### Calculated values of minimum direct gaps: crystals that contain lead

The following values of minimum direct gaps for 15 crystals that contain lead are calculated, not measured. The calculations used PBE as implemented in FLEUR. The mean atomic mass column is derived from the formula, not from the calculations.

```json
[
  {"crystal": "Pb2TeSe (P4/mmm)", "minimum direct gap (eV)": 0.2, "mean atomic mass (u)": 155},
  {"crystal": "HgPbS2 (I4/mcm)", "minimum direct gap (eV)": 0.3, "mean atomic mass (u)": 118},
  {"crystal": "Pb3Se2S (P-3m1)", "minimum direct gap (eV)": 0.4, "mean atomic mass (u)": 135},
  {"crystal": "Pb2TeSe (R-3m)", "minimum direct gap (eV)": 0.6, "mean atomic mass (u)": 155},
  {"crystal": "SnPb2TeS2 (I4mm)", "minimum direct gap (eV)": 1.0, "mean atomic mass (u)": 121},
  {"crystal": "Sr2HfPbO6 (P4/mmm)", "minimum direct gap (eV)": 1.1, "mean atomic mass (u)": 66},
  {"crystal": "PbTiO3 (P4/mbm)", "minimum direct gap (eV)": 1.7, "mean atomic mass (u)": 61},
  {"crystal": "PbBiClO2 (Cmcm)", "minimum direct gap (eV)": 2.2, "mean atomic mass (u)": 97},
  {"crystal": "La2TiPbO6 (R-3)", "minimum direct gap (eV)": 2.2, "mean atomic mass (u)": 63},
  {"crystal": "CdPbCl4 (P4/mmm)", "minimum direct gap (eV)": 2.4, "mean atomic mass (u)": 77},
  {"crystal": "HfPbO3 (cubic perovskite)", "minimum direct gap (eV)": 2.5, "mean atomic mass (u)": 87},
  {"crystal": "Ti2GePbO6 (I4mm)", "minimum direct gap (eV)": 2.6, "mean atomic mass (u)": 47},
  {"crystal": "PbF2 (Pnma)", "minimum direct gap (eV)": 4.6, "mean atomic mass (u)": 82},
  {"crystal": "Ca3PbF8 (P4/mmm)", "minimum direct gap (eV)": 4.7, "mean atomic mass (u)": 40},
  {"crystal": "SrPbF4 (R-3m)", "minimum direct gap (eV)": 5.0, "mean atomic mass (u)": 62}
]
```

The minimum direct gap is largest for SrPbF4, at 5.0 eV, and smallest for Pb2TeSe (P4/mmm), at 0.2 eV. The minimum direct gap and the mean atomic mass tend to move in opposite directions across the table. PbF2 does not follow this pattern: its mean atomic mass is higher than that of PbTiO3 (82 u against 61 u), yet its minimum direct gap is larger (4.6 eV against 1.7 eV).